Below, 9 crystals of space group R3 are listed together with their band gap, lattice parameter c and volume per atom. All values were obtained from calculations with rev-vdW-DF2 in VASP 6.6.1.

```
crystal     band gap (eV)  c (Å)  volume per atom (Å³)
Co2P2Se3S3          0.000  18.16                 18.84
TiAl3O6             0.000  13.27                  9.18
MnFeBr6             0.000  17.97                 26.37
TiPtMoSe6           0.000  17.96                 21.62
ZrPtMoSe6           0.000  18.22                 22.68
HfPtMoSe6           0.000  18.08                 22.36
ZrTiPtSe6           0.232  18.48                 22.98
SnPbI6              0.550  19.94                 41.37
TiNiCl6             1.153  17.10                 22.06
```

- The largest volume per atom in the table is found for SnPbI6 (41.37 Å³), the smallest for TiAl3O6 (9.18 Å³).
- A larger lattice parameter c is in general accompanied by a larger volume per atom.
- An exception is formed by Co2P2Se3S3 and MnFeBr6: Co2P2Se3S3 has the larger lattice parameter c (18.16 Å against 17.97 Å), yet its volume per atom is smaller (18.84 Å³ against 26.37 Å³).